### Table of densities of states near the Fermi level for crystals that contain titanium

For 13 crystals that contain titanium I ran PBE calculations in SIESTA. The table shows the resulting densities of states near the Fermi level. The crystal structures come from a prior LDA relaxation. The mean atomic mass in the table is taken from the formula and is not a calculation result.

```
crystal    structure  DOS within 0.2 eV of the Fermi level (states/eV per atom)  mean atomic mass (u)
TiInO3           R3c                                                      0.565                  42.1
Ti3TaC4        P-43m                                                      0.363                  46.6
TiTaNbC3        P3m1                                                      0.315                  59.6
Ba2TiNbS6      P-3m1                                                      0.108                  60.8
Sr2TiNbO6     P4/mmm                                                      0.183                  41.2
TiTaO4         P-4m2                                                      0.706                  48.8
ZrTiSiGe        Pmm2                                                      0.396                  60.0
Ti2Nb3N5       P-6m2                                                      0.483                  44.4
ZrTiSi3Ge         C2                                                      0.340                  49.3
Ti3NbC4         R-3m                                                      0.243                  35.6
Sr2TiMnS6      Fm-3m                                                      0.359                  47.0
LuTi2BiO6     P4/mmm                                                      0.587                  57.6
TiTa3C4         P3m1                                                      0.496                  79.8
```

I get the highest density of states near the Fermi level for TiTaO4, 0.706 states/eV per atom, and the lowest density of states near the Fermi level for Ba2TiNbS6, 0.108 states/eV per atom. In this set, the density of states near the Fermi level and the mean atomic mass don't seem to be connected in any obvious way. The 5 crystals that contain niobium have a mean density of states near the Fermi level of 0.266 states/eV per atom, the others one of 0.476 states/eV per atom.